**Crystals that contain phosphorus, calculated density, effective electron mass, formation energy and mean nearest-neighbour distance**

Below are calculated values of the density, effective electron mass, formation energy and mean nearest-neighbour distance for 13 crystals that contain phosphorus. The method throughout was PBE+D3(BJ), run in the unnamed code.

```
crystal    structure  density (g/cm³)  electron mass (mₑ)  formation energy (eV/atom)  mean nearest-neighbour distance (Å)
Sc2PBrCl2       P2/m            2.755               2.986                       -1.56                               2.4822
PCl5          P2_1/c            1.984               1.473                       -0.69                               2.0767
YPbPI2         P-6m2            4.643               1.051                       -0.64                               3.0198
AsP3H16F4         Cm            0.769               0.620                       -0.48                               1.2898
AsPH8F2           Cm            0.874               0.610                       -0.46                               1.3050
As3PH16F4         Cm            0.972               0.597                       -0.43                               1.3201
Al2PBrCl2       P2/m            2.477               0.558                       -1.07                               2.2635
AlB3P2N2        Pmm2            2.449               0.505                       -0.19                               1.6048
Sb2PI2Cl      Pmc2_1            5.240               0.472                       -0.40                               2.7973
GaB3P2N2        Pmm2            3.066               0.471                       -0.04                               1.6098
SrHgPBr         Pmm2            5.667               0.284                       -0.94                               2.7630
GaB5P3N3        Amm2            2.804               0.177                       -0.04                               1.6169
InB5P3N3        Amm2            3.183               0.132                        0.16                               1.6430
```

There is a general tendency in the table for a higher density to go with a larger mean nearest-neighbour distance, although it does not hold for every pair. Compare GaB3P2N2 and PCl5. Although GaB3P2N2 has the higher density (3.066 g/cm³, with 1.984 g/cm³ for PCl5), its mean nearest-neighbour distance is smaller, at 1.6098 Å against 2.0767 Å. Mean nearest-neighbour distance runs from 1.2898 Å for AsP3H16F4 up to 3.0198 Å for YPbPI2. Sc2PBrCl2 and GaB5P3N3 have almost the same density (2.755 g/cm³ and 2.804 g/cm³), yet their values of mean nearest-neighbour distance differ clearly: 2.4822 Å against 1.6169 Å.